This table gathers calculated band gap, electron affinity and ionisation energy for 6 films with (001) faces. The calculations were done in SIESTA 5.4.2 with LDA. Before these calculations, the structures were relaxed with a different method, r2SCAN.

| crystal | crystal structure | film | band gap (eV) | electron affinity (eV) | ionisation energy (eV) |
|---|---|---|---|---|---|
| TiO2(001) | rutile | 7.4 Å | 1.4 | 4.25 | 5.7 |
| KTcO4(001) | I4_1/a | 12.6 Å | 3.4 | 4.34 | 7.7 |
| YNbO4(001) | P2/c | 7.9 Å | 3.5 | 3.84 | 7.3 |
| MgTe(001) | rock salt | 9.0 Å | 0.4 | 4.84 | 5.2 |
| Na3SbS4(001) | I-43m | 17.8 Å | 1.9 | 4.16 | 6.1 |
| Ge2SnO6(001) | C2/c | 7.9 Å | 0.9 | 6.39 | 7.3 |

Crystals with a larger band gap mostly have a smaller electron affinity. The tendency does not hold everywhere. Compare KTcO4(001) and TiO2(001): the band gap is 3.4 eV for KTcO4(001) and 1.4 eV for TiO2(001), while the electron affinity is 4.34 eV for KTcO4(001) and 4.25 eV for TiO2(001), so the electron affinity of KTcO4(001) is larger. The largest band gap belongs to YNbO4(001) (3.5 eV). The smallest band gap belongs to MgTe(001) (0.4 eV).